# Results for crystals of space group P4/mmm: densities of states at the Fermi level

For 10 crystals of space group P4/mmm, the densities of states at the Fermi level come from calculations with PBEsol in VASP. The table collects them. The structures used here were relaxed with PBE before these calculations were made. The mean atomic mass is not a result of the calculations. It follows from the formula.

```
crystal    DOS at the Fermi level (states/eV per atom)  mean atomic mass (u)
Sr2SnPbO6                                         0.06                  59.7
Sr2NbPbO6                                         0.09                  57.1
BaCaMn2O6                                         0.26                  38.3
Sr2ZrVO6                                          0.27                  41.3
RbYV2O6                                           0.34                  37.2
ZrRuPb2O6                                         0.34                  70.3
RbYCr2O6                                          0.37                  37.4
RbYMo2O6                                          0.37                  46.2
AlGaCo2                                           0.53                  53.6
AlGaFe2                                           1.14                  52.1
```

The density of states at the Fermi level ranges from 0.06 states/eV per atom for Sr2SnPbO6 to 1.14 states/eV per atom for AlGaFe2. No clear link between the density of states at the Fermi level and the mean atomic mass appears in these results. The 3 crystals that contain strontium have a mean density of states at the Fermi level of 0.14 states/eV per atom. The others have a mean of 0.48 states/eV per atom.